The table below lists the mean nearest-neighbour distance, work function and density of states near the Fermi level of 9 films with (10-10) faces that contain nickel, calculated with r2SCAN in VASP.

| crystal | crystal structure | film | mean nearest-neighbour distance (Å) | work function (eV) | DOS within 0.2 eV of the Fermi level (states/eV per atom) |
|---|---|---|---|---|---|
| NiRuSi(10-10) | P-62m | 11.5 Å | 2.3747 | 4.94 | 0.93 |
| HfAlNi(10-10) | P-62m | 5.9 Å | 2.5089 | 3.96 | 0.76 |
| TiGaNi(10-10) | P-62m | 11.6 Å | 2.4587 | 4.25 | 0.74 |
| NiAs(10-10) | NiAs type | 9.4 Å | 2.3672 | 5.01 | 0.69 |
| HfNi2Sb(10-10) | P6_3/mmc | 10.8 Å | 2.4831 | 3.77 | 0.65 |
| ZrAlNi(10-10) | P-62m | 17.8 Å | 2.5477 | 3.69 | 0.57 |
| NiSe(10-10) | NiAs type | 6.3 Å | 2.4261 | 5.14 | 0.55 |
| NiS(10-10) | NiAs type | 5.9 Å | 2.3007 | 5.52 | 0.52 |
| NiCuSb2(10-10) | P-3m1 | 10.5 Å | 2.5287 | 4.57 | 0.44 |

In most cases, the crystals with the larger mean nearest-neighbour distance showed the smaller work function. The trend did not hold for NiCuSb2(10-10) and HfNi2Sb(10-10): NiCuSb2(10-10) had the larger mean nearest-neighbour distance (2.5287 Å, against 2.4831 Å for HfNi2Sb(10-10)), but its work function, 4.57 eV, was larger than that of HfNi2Sb(10-10), 3.77 eV. At the top of the range for work function was NiS(10-10) with 5.52 eV. At the bottom was ZrAlNi(10-10) with 3.69 eV.